For 14 crystals that contain tantalum, the c-axis Drude plasma energy and maximum zone-centre phonon frequency without LO shift were calculated with PBEsol using VASP, and the results are collected in the following table.

```
crystal   structure  c-axis Drude plasma energy (eV)  max. phonon at Γ, no LO shift (cm⁻¹)
Ti2Ta3       I4/mmm                             5.49                                 212.3
TaWC           P3m1                             6.16                                 681.7
Ta3Mo2       I4/mmm                             6.39                                 233.1
TaMo2        I4/mmm                             6.77                                 275.9
TaAl3Cu2       P4mm                             4.81                                 304.4
TaVSi          P3m1                             4.02                                 412.0
Ta2VMo3      P4/mmm                             7.30                                 302.5
TaWMoN3          R3                             6.69                                 560.0
TaRh         P4/nmm                             3.89                                 197.5
Ta2Co        I4/mcm                             3.68                                 331.5
TaNb      CsCl type                             9.21                                 196.7
TaVMoC2         R3m                             6.11                                 675.2
TaAl2W       P4/mmm                             6.33                                 326.9
HfTaC2        P-3m1                             4.91                                 648.5
```

In this table, the maximum zone-centre phonon frequency without LO shift and the c-axis Drude plasma energy show no clear relation to each other. The values of c-axis Drude plasma energy span the interval between Ta2Co, at 3.68 eV, and TaNb, at 9.21 eV. Little separates TaRh and TaNb in maximum zone-centre phonon frequency without LO shift (197.5 cm⁻¹ and 196.7 cm⁻¹), but their c-axis Drude plasma energy clearly differs, at 3.89 eV and 9.21 eV respectively.